### Table of minimum direct gap, effective hole mass and effective electron mass for crystals that contain sulfur

Calculations with r2SCAN, carried out in the unnamed code, gave the minimum direct gap, effective hole mass and effective electron mass of 11 crystals that contain sulfur shown in the table. All crystal structures had been relaxed with PBEsol before these calculations. The values of mean atomic mass were taken from the formulas and were not part of the computed results.

| crystal | minimum direct gap (eV) | mean atomic mass (u) | hole mass (mₑ) | electron mass (mₑ) |
|---|---|---|---|---|
| Mg4CdS5 (R3m) | 2.90 | 37.0 | 0.651 | 0.28 |
| VCu3S4 (P-43m) | 1.56 | 46.2 | 0.716 | 1.76 |
| TiCdCu2S4 (I-42m) | 1.00 | 52.0 | 1.068 | 0.85 |
| Zn4CdS5 (R3m) | 2.17 | 53.4 | 0.556 | 0.20 |
| Zn2SeS (Cm) | 2.26 | 60.4 | 0.339 | 0.16 |
| TaCu3S4 (P-43m) | 2.53 | 62.5 | 0.789 | 1.20 |
| MgZn4Se4S (R3m) | 2.06 | 63.4 | 0.374 | 0.16 |
| Zn3Hg2S5 (R3m) | 0.75 | 75.8 | 0.393 | 0.13 |
| Cd10Se9S (Cm) | 1.11 | 93.3 | 0.249 | 0.10 |
| Hf2Pb3S7 (I4/mmm) | 1.55 | 100.2 | 0.872 | 0.29 |
| ZnPb6S7 (R-3m) | 0.58 | 109.5 | 0.150 | 0.27 |

- The largest effective electron mass in the set belonged to VCu3S4, at 1.76 mₑ, while Cd10Se9S had the smallest effective electron mass, at 0.10 mₑ.
- The effective electron mass tended to be larger where the effective hole mass was larger, with some exceptions.
- For Zn3Hg2S5 and ZnPb6S7, the relation was reversed: Zn3Hg2S5 had the larger effective hole mass (0.393 mₑ, compared with 0.150 mₑ), yet its effective electron mass (0.13 mₑ) was smaller than that of ZnPb6S7 (0.27 mₑ).